## Crystals of space group P4/mmm and their calculated bulk modulus, longitudinal speed of sound, formation energy and density

The table below lists the bulk modulus, longitudinal speed of sound, formation energy and density of 9 crystals of space group P4/mmm, calculated with MACE-MPA-0 in MACE.

| crystal | bulk modulus (GPa) | longitudinal speed of sound (km/s) | formation energy (eV/atom) | density (g/cm³) |
|---|---|---|---|---|
| YSc2InN4 | 181 | 7.837 | −1.2690 | 5.67 |
| Al2CuRu3 | 207 | 6.336 | −0.2787 | 8.70 |
| NbCo6Mo | 206 | 6.028 | −0.0299 | 9.34 |
| TaAl5CuW | 168 | 5.795 | −0.1614 | 7.92 |
| Ba2GaSbO6 | 122 | 5.779 | −2.2755 | 6.73 |
| Al2PtIr | 242 | 5.247 | −0.9405 | 12.88 |
| Ti2NiRh | 153 | 5.119 | −0.5582 | 7.47 |
| TiAlAg2 | 105 | 4.506 | −0.0328 | 7.20 |
| Y3Zn2Pd | 64 | 4.142 | −0.5498 | 6.19 |

- On the whole, the bulk modulus follows the longitudinal speed of sound: where the longitudinal speed of sound is higher, the bulk modulus is usually higher too.
- An exception is YSc2InN4: its longitudinal speed of sound (7.837 km/s) is higher than that of Al2PtIr (5.247 km/s), yet its bulk modulus (181 GPa) is lower than that of Al2PtIr (242 GPa).
- The longitudinal speed of sound ranges from 4.142 km/s for Y3Zn2Pd to 7.837 km/s for YSc2InN4.